Calculated band gap, c-axis thermal expansion coefficient at 300 K, entropy at 298 K and elastic constant C13 of crystals of space group P-3m1 that contain arsenic

Using VASP at the PBEsol level, we obtain the band gap, c-axis thermal expansion coefficient at 300 K, entropy at 298 K and elastic constant C13 for 7 crystals of space group P-3m1 that contain arsenic. The table below summarizes them.

| crystal | band gap (eV) | c-axis thermal expansion coefficient at 300 K (×10⁻⁶/K) | entropy at 298 K (J/(K·mol of atoms)) | C13 (GPa) |
|---|---|---|---|---|
| SrMg2As2 | 1.226 | 16 | 33 | 26 |
| BaMg2As2 | 1.041 | 15 | 34 | 27 |
| CaMg2As2 | 1.142 | 18 | 31 | 27 |
| SrCd2As2 | 0.187 | 20 | 42 | 29 |
| CaCd2As2 | 0.274 | 20 | 40 | 31 |
| CaZn2As2 | 0.438 | 19 | 36 | 31 |
| CaBe2As2 | 0.563 | 13 | 24 | 35 |

- As a rule, though not without exception, the crystals with the higher entropy at 298 K show the smaller band gap.
- Compare SrMg2As2 with CaBe2As2. The entropy at 298 K of SrMg2As2 is higher (33 J/(K·mol of atoms) against 24 J/(K·mol of atoms)), while its band gap is larger (1.226 eV against 0.563 eV).
- In the series CaMg2As2 1.142 eV, SrMg2As2 1.226 eV, BaMg2As2 1.041 eV, one element descends its group, and the band gap rises at some steps and falls at others.